This table holds calculated values of elastic constant C12 and shear modulus for 11 crystals of the Cu3Au type. The calculations used PBEsol and were run in Quantum ESPRESSO 7.5. Mean atomic masses are taken from the formulas and do not depend on the calculations.

| crystal | C12 (GPa) | shear modulus (GPa) | mean atomic mass (u) |
|---|---|---|---|
| ZrAl3 | 69.26 | 71.3 | 43.04 |
| TiAl3 | 70.00 | 74.8 | 32.20 |
| HfAl3 | 72.70 | 68.7 | 64.86 |
| GaAu3 | 143.96 | 12.6 | 165.16 |
| HgPd3 | 161.97 | 41.0 | 129.96 |
| ScRh3 | 177.98 | 94.1 | 88.42 |
| NbCo3 | 185.99 | 152.1 | 67.43 |
| TaCo3 | 202.56 | 150.9 | 89.44 |
| TaFe3 | 210.92 | 81.7 | 87.12 |
| TaIr3 | 246.46 | 226.0 | 189.40 |
| TiIr3 | 246.94 | 187.0 | 156.13 |

At the top of the elastic constant C12 range stands TiIr3 with 246.94 GPa. At the bottom stands ZrAl3 with 69.26 GPa. As the elastic constant C12 grows, the shear modulus tends to grow with it, though not in every case. An exception appears between GaAu3 (elastic constant C12 143.96 GPa, shear modulus 12.6 GPa) and ZrAl3 (elastic constant C12 69.26 GPa, shear modulus 71.3 GPa). The elastic constant C12 is higher for GaAu3, but its shear modulus is lower. Another exception appears for HgPd3 and TiAl3. The elastic constant C12 of HgPd3 is higher (161.97 GPa against 70.00 GPa), while its shear modulus of 41.0 GPa is lower than the 74.8 GPa of TiAl3. Along TiAl3 70.00 GPa, ZrAl3 69.26 GPa, HfAl3 72.70 GPa, where a single element moves down its group, the elastic constant C12 shows no steady trend. Crystals that contain aluminium (3 in the table) reach a mean elastic constant C12 of 70.65 GPa, compared with 197.10 GPa for the rest.